### Band gaps of crystals of two elements

The following table contains calculated band gaps for 10 crystals of two elements. The calculations used r2SCANh as implemented in VASP. The structures used here had been relaxed previously with a separate method, PBE. Values of the mean atomic mass were not calculated but follow from the composition stated in the formula.

```
crystal          mean atomic mass (u)  band gap (eV)
InAs (wurtzite)                  94.9            0.4
InP (wurtzite)                   72.9            1.4
InN (wurtzite)                   64.4            0.6
Ta2O5 (Pbam)                     63.1            4.2
Ta2O5 (Cmmm)                     63.1            3.4
ZrO2 (Pca2_1)                    41.1            5.2
ScN (NiAs type)                  29.5            1.0
TiO2 (Pnma)                      26.6            4.3
SiO2 (P4_2/mnm)                  20.0            7.0
SiO2 (P6_322)                    20.0            6.9
```

The mean atomic mass tends to fall as the band gap rises across the table. Ta2O5 (Pbam) and ScN are one exception. Ta2O5 (Pbam) has the larger band gap of the two, 4.2 eV compared with 1.0 eV, while its mean atomic mass, 63.1 u, is higher than that of ScN, 29.5 u.